For 9 crystals with the half-Heusler structure, band gap, lattice parameter a and density were computed. The method was LDA, and the program was SIESTA 5.4.2. The table shows the results. The mean atomic mass follows directly from the formula. It was not calculated.

\begin{tabular}{lrrrr}
\hline
crystal & band gap (eV) & a (Å) & mean atomic mass (u) & density (g/cm³) \\
\hline
AlCuPt & 0.0 & 5.651 & 95.20 & 10.51 \\
VPtSi & 0.0 & 5.730 & 91.37 & 9.68 \\
AlCuRu & 0.0 & 5.574 & 63.87 & 7.35 \\
ScAuSn & 0.2 & 6.367 & 120.21 & 9.28 \\
ScAuGe & 0.4 & 6.148 & 104.85 & 8.99 \\
ScAuSi & 0.5 & 6.073 & 90.00 & 8.01 \\
LiZnN & 1.0 & 4.805 & 28.78 & 5.18 \\
LiZnP & 1.2 & 5.619 & 34.43 & 3.87 \\
LiMgAs & 1.5 & 6.115 & 35.39 & 3.08 \\
\hline
\end{tabular}

Series with one element moving down a group: ScAuSi 0.5 eV, ScAuGe 0.4 eV, ScAuSn 0.2 eV. The band gap falls at each step. Sorted by density, the crystals show a mostly falling band gap. A crystal with a higher density usually has a smaller band gap.

Compare ScAuSn and AlCuRu. For ScAuSn, the density is 9.28 g/cm³, for AlCuRu it is 7.35 g/cm³. So the density of ScAuSn is higher. But the band gap of ScAuSn, 0.2 eV, is larger than that of AlCuRu, 0.0 eV. For the 3 crystals that contain lithium, the band gap averages 1.2 eV. For the remaining crystals it averages 0.2 eV. The volumes here come from LDA. They are usually slightly smaller than measured, and the densities slightly higher.